Using GPAW and PBEsol, I worked out the density and mean nearest-neighbour distance of 10 crystals that contain silicon. The results are gathered in the table. No calculation lies behind the mean atomic mass. The formula fixes it.

| crystal | density (g/cm³) | mean nearest-neighbour distance (Å) | mean atomic mass (u) |
|---|---|---|---|
| Cu2Si (P4/nmm) | 6.801 | 2.373 | 51.7 |
| SiSn (P-6m2) | 4.548 | 2.479 | 73.4 |
| Hf3TiAlSi3 (Pm) | 8.597 | 2.554 | 86.8 |
| AuSiB (P6_3/mmc) | 9.454 | 2.273 | 78.6 |
| VW2Si6 (Fmmm) | 8.221 | 2.576 | 65.2 |
| FeSi (P2_13) | 6.444 | 2.269 | 42.0 |
| Mn6SiSnC2 (P4/mmm) | 7.665 | 2.042 | 50.0 |
| Si3Ge3N8 (R-3m) | 5.362 | 1.892 | 29.6 |
| Ta2ZnSi (Pmmm) | 12.316 | 2.773 | 113.8 |
| HfTi3Si2Ge2 (Pm) | 6.920 | 2.540 | 65.4 |

Of all the crystals in the table, Ta2ZnSi has the largest mean nearest-neighbour distance, 2.773 Å. The smallest mean nearest-neighbour distance, 1.892 Å, belongs to Si3Ge3N8. The mean nearest-neighbour distance and the mean atomic mass largely move in step: the larger the one, the higher the other, as a rule.

The rule does not hold for VW2Si6 compared with AuSiB. Its mean nearest-neighbour distance is larger (2.576 Å versus 2.273 Å), but its mean atomic mass is lower (65.2 u versus 78.6 u). Nearly equal mean nearest-neighbour distances need not mean similar mean atomic masses. AuSiB has 2.273 Å and 78.6 u, FeSi has 2.269 Å and 42.0 u.